### Density and mean nearest-neighbour distance of crystals that contain tin

For 8 crystals that contain tin, the density and mean nearest-neighbour distance given here were calculated with SevenNet-0, using SevenNet. The mean atomic mass is included for reference. It is derived from the composition, not calculated.

```
crystal,structure,mean atomic mass (u),density (g/cm³),mean nearest-neighbour distance (Å)
SiGe2Sn3O12,P2,40.08,3.9,1.775
GeSnO4,P2_1,42.56,3.6,1.788
TiSnO4,P312,38.43,2.5,1.847
ZrTiSn2O6,Amm2,47.25,5.4,1.976
MgSnP2,R3m,51.24,3.3,2.504
CaCuAuSn2,P2/c,107.60,7.6,2.773
GeSn2Te2Se,P2_1/m,107.37,5.9,2.885
Zr3Sn,Fm-3m,98.10,7.3,3.076
```

Crystals with a larger mean nearest-neighbour distance tend, on the whole, to have a higher mean atomic mass as well. An exception is Zr3Sn compared with CaCuAuSn2: its mean nearest-neighbour distance is larger, 3.076 Å against 2.773 Å, yet its mean atomic mass, 98.10 u, is lower than the 107.60 u of CaCuAuSn2. With 3.076 Å, Zr3Sn shows the largest mean nearest-neighbour distance of the set, while SiGe2Sn3O12, with 1.775 Å, shows the smallest. These results do not indicate whether every crystal listed can be prepared. Some of them have not been made and exist only in calculations.